### Worked example: change in volume per atom and distance to the site's neighbours of point defects in crystals that contain zinc

A table of 17 point defects in crystals that contain zinc is given below, with the change in volume per atom and distance to the site's neighbours of each. These quantities were computed with PET-OMat-S, and UPET 0.3.1 was used for the calculations.

| crystal | crystal structure | defect | change in volume (%) | mean distance to neighbours (Å) |
|---|---|---|---|---|
| ZnSnO3 | R32 | Cl-doped, cell of 40 atoms | 4.25 | 2.5279 |
| Li6ZnCd | R-3m | Cu-doped, cell of 32 atoms | -2.38 | 2.8944 |
| Zn2Sn2Sb3As | C2 | Si-doped, cell of 32 atoms | -1.87 | 2.6021 |
| ZnO | wurtzite | 25% N | -0.45 | 1.9954 |
| Zn6TeS5 | Cm | Ga-doped, cell of 24 atoms | 1.54 | 2.4913 |
| ZnAl2 | P-3m1 | Si-doped, cell of 24 atoms | -0.66 | 2.8339 |
| ZnI2O6 | P2_1 | 12.5% Si | -2.79 | 1.6281 |
| MgZnSiO4 | Imma | In-doped, cell of 56 atoms | 2.50 | 2.1810 |
| Zn2SiO4 | I-42d | In-doped, cell of 28 atoms | 4.40 | 2.0752 |
| Zn3CdO4 | P3m1 | 16.7% Al | -2.98 | 1.9007 |
| MgZn5O6 | P3m1 | Cu-doped, cell of 36 atoms | -0.18 | 2.0148 |
| Zn2SeS | I-42m | 12.5% P | 0.51 | 2.2999 |
| ZnCdO2 | P3m1 | Mn-doped, cell of 36 atoms | 0.69 | 2.1143 |
| ZnCd5S6 | P3m1 | P-doped, cell of 36 atoms | 0.68 | 2.4383 |
| Cu2ZnSnS4 | I-4 | Ru-doped, cell of 40 atoms | -0.03 | 2.2626 |
| MgZn2Cd3S6 | P3m1 | In-doped, cell of 36 atoms | 0.04 | 2.5099 |
| Zn2Cd4Se3S3 | P3m1 | As-doped, cell of 36 atoms | 0.84 | 2.5102 |

If the distance to the site's neighbours and the change in volume per atom of the crystals are compared, no clear pattern is found.